### Results for crystals that contain ruthenium: formation energy and mean nearest-neighbour distance

For 9 crystals that contain ruthenium, the formation energy and mean nearest-neighbour distance were calculated in the unnamed code at the r2SCAN level and are listed in the table. Unlike the other columns, the mean atomic mass needs no calculation and follows from the formula.

| crystal | structure | formation energy (eV/atom) | mean nearest-neighbour distance (Å) | mean atomic mass (u) |
|---|---|---|---|---|
| Ba2RuBO6 | Fm-3m | -1.7783 | 2.03 | 48.25 |
| Co2NiRuSi8 | P2/m | -0.3746 | 2.31 | 41.86 |
| Ti3AlRu8 | R3m | -0.1237 | 2.65 | 81.60 |
| Ta3AlRu8 | R3m | -0.0287 | 2.65 | 114.87 |
| TiAgPtRu | F-43m | -0.2433 | 2.71 | 112.97 |
| HfRuPb2O6 | P4/mmm | -1.8997 | 2.16 | 79.00 |
| Ru3As | Pm-3n | 0.5654 | 2.49 | 94.53 |
| IrRuO4 | Cmmm | -1.0784 | 1.95 | 59.55 |
| Al2Ru | CdI2 type | -0.3223 | 2.54 | 51.68 |

The largest mean nearest-neighbour distance in the table belongs to TiAgPtRu (2.71 Å), the smallest to IrRuO4 (1.95 Å). The mean nearest-neighbour distance mostly follows the formation energy. A crystal whose formation energy is higher usually also has a larger mean nearest-neighbour distance. Ru3As goes against this tendency. Its formation energy is higher than that of TiAgPtRu (0.5654 eV/atom against -0.2433 eV/atom), yet its mean nearest-neighbour distance is smaller (2.49 Å against 2.71 Å). IrRuO4 and HfRuPb2O6 form a further exception. IrRuO4's formation energy is higher, at -1.0784 eV/atom against -1.8997 eV/atom, and still its mean nearest-neighbour distance is smaller: 1.95 Å against 2.16 Å for HfRuPb2O6. A calculated structure is not proof that a crystal can be made. Several of the crystals here are known only from calculations.